# Calculated formation energy and density of states near the Fermi level for crystals that contain tin

Values of formation energy and density of states near the Fermi level for 9 crystals that contain tin are given below. They were computed with GPAW using PBEsol. Mean atomic masses are obtained from the formulas and are independent of the calculations.

| crystal | mean atomic mass (u) | formation energy (eV/atom) | DOS within 0.2 eV of the Fermi level (states/eV per atom) |
|---|---|---|---|
| GeSn5C4 (P3m1) | 71.42 | 0.7535 | 0.347 |
| SiSn3Pb2 (P3m1) | 133.10 | 0.2076 | 0.160 |
| Cu2Au2SnSb (I4mm) | 126.92 | -0.0864 | 0.317 |
| NiCu4PdSn2 (Pmm2) | 82.09 | -0.1578 | 0.393 |
| LiCdSn (P6_3/mmc) | 79.35 | -0.1922 | 0.380 |
| Ag3Pd3Sn2 (Pmm2) | 110.04 | -0.2719 | 0.389 |
| CuPtSn2 (Pnnm) | 124.01 | -0.3672 | 0.367 |
| Co2Pt2SiSn3 (Pm) | 111.53 | -0.3738 | 0.524 |
| CuPd2Sn (Pmm2) | 98.77 | -0.3767 | 0.407 |

Density of states near the Fermi level and formation energy tend to move in opposite directions across the table. NiCu4PdSn2 and CuPtSn2 do not follow this tendency. The density of states near the Fermi level of NiCu4PdSn2 is higher (0.393 states/eV per atom vs. 0.367 states/eV per atom), yet its formation energy is higher than that of CuPtSn2 (-0.1578 eV/atom vs. -0.3672 eV/atom). The highest density of states near the Fermi level in the table is that of Co2Pt2SiSn3 (0.524 states/eV per atom), the lowest that of SiSn3Pb2 (0.160 states/eV per atom).